Crystals that contain aluminium: elastic constant C33, Poisson's ratio, maximum zone-centre phonon frequency without LO shift and electronic permittivity

The elastic constant C33, Poisson's ratio, maximum zone-centre phonon frequency without LO shift and electronic permittivity in this table were calculated for 7 crystals that contain aluminium with PBEsol. The calculations were run in the unnamed plane-wave code.

| crystal | structure | C33 (GPa) | Poisson's ratio | max. phonon at Γ, no LO shift (cm⁻¹) | electronic relative permittivity |
|---|---|---|---|---|---|
| NaMg2AlTe4 | I-42m | 29.72 | 0.370 | 309.8 | 5.681 |
| LiAl2AgSe4 | I-4 | 61.01 | 0.337 | 362.6 | 6.127 |
| Zn2AlCuS4 | I-42m | 114.70 | 0.316 | 429.6 | 6.517 |
| NaAlS2 | I-42d | 29.94 | 0.352 | 447.7 | 4.158 |
| AlAuS2 | P6_3/mmc | 351.99 | 0.338 | 502.0 | 8.116 |
| GaAlN2 | P4/mmm | 398.58 | 0.203 | 641.3 | 6.559 |
| Sc2AlGaO6 | P-6m2 | 294.00 | 0.296 | 740.3 | 4.303 |

- Where the elastic constant C33 is higher, the maximum zone-centre phonon frequency without LO shift is mostly higher as well.
- LiAl2AgSe4 goes against this trend. Its elastic constant C33 is higher than that of NaAlS2, 61.01 GPa against 29.94 GPa. Yet its maximum zone-centre phonon frequency without LO shift is lower, 362.6 cm⁻¹ against 447.7 cm⁻¹.
- Of all entries, NaMg2AlTe4 has the lowest maximum zone-centre phonon frequency without LO shift at 309.8 cm⁻¹, and Sc2AlGaO6 the highest at 740.3 cm⁻¹.